Films with (010) faces, calculated minimum direct gap and surface energy

The table lists the minimum direct gap and surface energy of 11 films with (010) faces, calculated with r2SCAN in VASP.

```
crystal	crystal structure	film	minimum direct gap (eV)	surface energy (J/m²)
SiGeO4(010)	Cmmm	9.2 Å	2.73	1.39
Sr2PdO3(010)	Immm	7.9 Å	0.37	1.24
TaNbO5(010)	P2_1/m	9.6 Å	2.50	0.88
Ga2InAsP2(010)	Cm	8.0 Å	1.60	0.74
In3SbP2(010)	Imm2	6.4 Å	0.86	0.72
Al2GaInSbAs3(010)	Cm	6.2 Å	0.72	0.71
Sr3P4(010)	Fdd2	12.9 Å	1.13	0.60
BiSI(010)	Pnma	6.3 Å	1.82	0.39
Pb3TeSe2(010)	C2/c	19.8 Å	0.65	0.35
PbSO3(010)	P2_1/m	5.3 Å	3.87	0.35
Cd3Se2S(010)	Cmc2_1	7.4 Å	1.83	0.34
```

At 3.87 eV, the minimum direct gap of PbSO3(010) is the largest in the set. That of Sr2PdO3(010), 0.37 eV, is the smallest. Sorting by the surface energy does not bring the minimum direct gap into any recognizable order.